The calculations cover 10 crystals that contain oxygen. They were run with LDA in GPAW 26.7.0. The table collects the resulting band gaps. Before these calculations, all structures had been relaxed with PBE+D3(BJ). The mean atomic mass is not a calculated result. It follows directly from the formula. Not every crystal in this list is known to be makeable. Calculations of this kind do not settle that. A few exist only on paper.

\begin{tabular}{lrrr}
\hline
crystal & structure & mean atomic mass (u) & band gap (eV) \\
\hline
H2O & I4\_1/amd & 6.00 & 5.113 \\
ZrHfSi2O8 & Amm2 & 37.82 & 2.678 \\
Al2SbAsO8 & P222 & 31.55 & 2.384 \\
CdH2O2 & P-3m1 & 29.28 & 1.464 \\
ZrSO & P-4m2 & 46.43 & 1.364 \\
HgO & P3\_221 & 108.29 & 1.148 \\
MgCdSnO3 & P4mm & 50.57 & 0.842 \\
SnSO & P-4m2 & 55.59 & 0.494 \\
Sb2Te2O & P4/nmm & 102.94 & 0.000 \\
CuSn3O4 & P4mm & 60.46 & 0.000 \\
\hline
\end{tabular}

Split the table into two groups. The 3 crystals that contain tin average 0.445 eV in band gap. The rest average 2.022 eV. The band gap and the mean atomic mass tend to move in opposite directions. A larger band gap mostly comes with a lower mean atomic mass. ZrHfSi2O8 and CdH2O2 do not fit the tendency. ZrHfSi2O8 has a larger band gap (2.678 eV, against 1.464 eV for CdH2O2). Its mean atomic mass is higher all the same (37.82 u, against 29.28 u).